Crystals of space group Pn-3m that contain antimony compared by lattice parameters a

We calculate the lattice parameters a of 9 crystals of space group Pn-3m that contain antimony. We use PBE and run the calculations in VASP. The table below shows the results. We list the mean atomic mass for comparison. It comes from the formula, not from the calculations.

```
crystal  a (Å)  mean atomic mass (u)
SbBr2    6.452                 93.86
Rb2Sb    8.069                 97.57
MnSb2    5.514                 99.49
GaSb2    5.956                104.41
Mo2Sb    5.730                104.55
Sb2Se    6.217                107.50
MoSb2    5.887                113.16
In3Sb2   7.117                117.60
Au2Sb    5.993                171.90
```

MnSb2 shows the smallest lattice parameter a, 5.514 Å. Rb2Sb shows the largest, 8.069 Å. In this table the mean atomic mass and the lattice parameter a show no clear relation.